The table below lists the ionisation energy, electron affinity and minimum direct gap of 11 films that contain gallium. I calculated all values with LDA in GPAW 26.7.0. The geometries were relaxed beforehand, using r2SCAN.

| crystal | crystal structure | film | ionisation energy (eV) | electron affinity (eV) | minimum direct gap (eV) |
|---|---|---|---|---|---|
| Ga2O3(100) | C2/m | 17.9 Å | 7.32 | 5.17 | 2.153 |
| GaInAs2(11-20) | P3m1 | 6.2 Å | 5.46 | 4.63 | 1.224 |
| Li3AlGa2Se3S3(010) | Cm | 5.5 Å | 5.25 | 3.76 | 1.487 |
| GaAlAs2(11-20) | P3m1 | 12.0 Å | 5.30 | 4.11 | 1.344 |
| Ga2InSbAs2(11-20) | P3m1 | 4.3 Å | 5.33 | 4.00 | 1.502 |
| Ga3AlN4(010) | Cm | 7.9 Å | 6.04 | 4.09 | 1.949 |
| Al2GaAs2P(010) | Imm2 | 5.9 Å | 5.57 | 5.07 | 0.661 |
| GaBN2(11-20) | P3m1 | 4.3 Å | 5.49 | 4.08 | 1.495 |
| GaInP2(11-20) | R3m | 4.0 Å | 5.74 | 3.93 | 1.967 |
| Ga3In3Sb2As4(010) | Cm | 19.2 Å | 4.65 | 4.43 | 0.222 |
| Ga3AlAs4(11-20) | P3m1 | 8.0 Å | 5.40 | 3.95 | 1.611 |

Crystals with a higher ionisation energy mostly turn out to have a larger minimum direct gap as well. The rule does not hold for Al2GaAs2P(010) compared with Ga2InSbAs2(11-20). Its ionisation energy is higher (5.57 eV versus 5.33 eV), but its minimum direct gap is smaller (0.661 eV versus 1.502 eV). Of all the crystals in the table, Ga2O3(100) has the highest ionisation energy, 7.32 eV. The lowest ionisation energy, 4.65 eV, belongs to Ga3In3Sb2As4(010). The ionisation energy barely separates Al2GaAs2P(010) (5.57 eV) from GaBN2(11-20) (5.49 eV). The minimum direct gap does, at 0.661 eV against 1.495 eV. The 6 crystals that contain arsenic average 5.29 eV in ionisation energy. The remaining ones average 5.97 eV.